**Crystals that contain lithium: calculated minimum direct gap, effective hole mass and formation energy**

Here are the minimum direct gap, effective hole mass and formation energy I got for 11 crystals that contain lithium. All values were calculated in SIESTA with PBE.

\begin{tabular}{lrrrr}
\hline
crystal & structure & minimum direct gap (eV) & hole mass (mₑ) & formation energy (eV/atom) \\
\hline
Li2SiO3 & Cmc2\_1 & 5.36 & 2.5 & -2.5044 \\
LiBr & rock salt & 4.91 & 1.1 & -1.7314 \\
LiTaO3 & R-3 & 4.45 & 1.9 & -2.6816 \\
NaLiTa2O6 & R32 & 2.95 & 2.3 & -2.7910 \\
Li3PO4 & I4/mmm & 2.78 & 1.6 & -1.8883 \\
RbLiTa2O6 & R3m & 2.61 & 1.6 & -2.6671 \\
LiNbO3 & R-3c & 2.56 & 1.9 & -2.7072 \\
Ba2Li2Mg2O5 & P-3m1 & 2.04 & 1.1 & -2.2286 \\
Li3AsO4 & I4/mmm & 1.59 & 1.5 & -1.6064 \\
Li4AsF & R-3m & 1.28 & 0.4 & -1.3050 \\
Li2Mg2Pb2O5 & P-3m1 & 0.74 & 0.8 & -1.7169 \\
\hline
\end{tabular}

Li4AsF had the highest formation energy in the table (−1.3050 eV/atom), and NaLiTa2O6 had the lowest formation energy (−2.7910 eV/atom). The formation energy and the effective hole mass tended to move in opposite directions: where the formation energy was higher, the effective hole mass was mostly smaller. Li2SiO3 and LiNbO3 did not fit this. The formation energy of Li2SiO3 was higher (−2.5044 eV/atom against −2.7072 eV/atom), but its effective hole mass was larger, 2.5 mₑ against 1.9 mₑ. Averaged over the 3 crystals that contain tantalum, the formation energy was −2.7132 eV/atom. For the others the mean was −1.9610 eV/atom.